**Computed volume per atom, formation energy and maximum atomic spin moment of crystals of space group Fd-3m**

The table lists 9 crystals of space group Fd-3m with their volume per atom, formation energy and maximum atomic spin moment. We calculated these values with PBE, using VASP.

| crystal | volume per atom (Å³) | formation energy (eV/atom) | max. spin moment of an atom (μB) |
|---|---|---|---|
| Ga3Ni2Ge | 14.8 | -0.130 | 0.0 |
| Ga6Co7Ge2 | 12.6 | -0.207 | 0.2 |
| Mn2NiMo3B | 12.4 | -0.026 | 0.0 |
| Cr3Al2NiC | 11.4 | -0.213 | 1.1 |
| Co3Mo3B | 12.3 | -0.034 | 0.9 |
| Co3Te4 | 21.0 | -0.132 | 0.0 |
| Mn3AlAu2 | 16.8 | 0.027 | 3.8 |
| V3Mn3C | 11.3 | -0.247 | 1.1 |
| Mn6Ga2NiRh6 | 14.4 | -0.228 | 3.5 |

The table gives no clear link between the maximum atomic spin moment and the formation energy. Measured volumes are usually slightly smaller than those from PBE. The calculated densities are thus slightly too low.